Computed mean nearest-neighbour distance and density of crystals that contain selenium

We calculated the mean nearest-neighbour distance and density of 8 crystals that contain selenium with PET-OMAD-S, using UPET, and collected the results in the table below.

```
crystal      structure  mean nearest-neighbour distance (Å)  density (g/cm³)
NaYSe2            R-3m                                 2.89            4.487
NaSbSe2           R-3m                                 2.91            4.946
AlAgSiTeSe3         P1                                 2.40            4.955
ZnSe          P4_2/mnm                                 2.42            5.091
Sc2Se3            Pnma                                 2.73            5.323
Zn3Cd3HgSe7        R3m                                 2.51            5.941
ZrSe2           Pca2_1                                 2.64            6.144
Pb4TeSe2S         C2/m                                 3.03            8.231
```

Looking at the density, Pb4TeSe2S comes out on top with 8.231 g/cm³, and NaYSe2 comes last with 4.487 g/cm³. We see no clear link between the mean nearest-neighbour distance and the density for these crystals. Whether all of these crystals can be made is not something these calculations show, and a few exist only on paper.